For 8 crystals of three elements, the table reports the band gap on the k-point mesh and net spin moment per atom. These are calculated values: VASP was used with r2SCAN throughout. Before these calculations, all structures were relaxed with a different method, PBE+U. Gaps under 0.1 eV are given as zero.

| crystal | structure | gap on the k-point mesh (eV) | net moment per atom (μB) |
|---|---|---|---|
| Na2CoF4 | P2_1/c | 2.00 | 0.43 |
| SrV2F8 | C2/m | 1.39 | 0.36 |
| Li14Fe2O9 | P1 | 0.83 | 0.32 |
| MnCrF5 | C2/c | 1.45 | 1.14 |
| Cr4Sb2O11 | C2/m | 0.00 | 0.47 |
| Na5NiO4 | Pmn2_1 | 1.49 | 0.00 |
| Cs3FeO3 | P2_1/c | 2.12 | 0.00 |
| Sr2Cr2O5 | Pbam | 0.62 | 0.00 |

Cs3FeO3 has the largest band gap on the k-point mesh in this set, 2.12 eV, while Cr4Sb2O11 has the smallest, 0.00 eV. The net spin moment per atom does not follow the band gap on the k-point mesh in any clear way here. For the 3 crystals in the table that contain chromium, the band gap on the k-point mesh averages 0.69 eV, while the remaining crystals average 1.57 eV.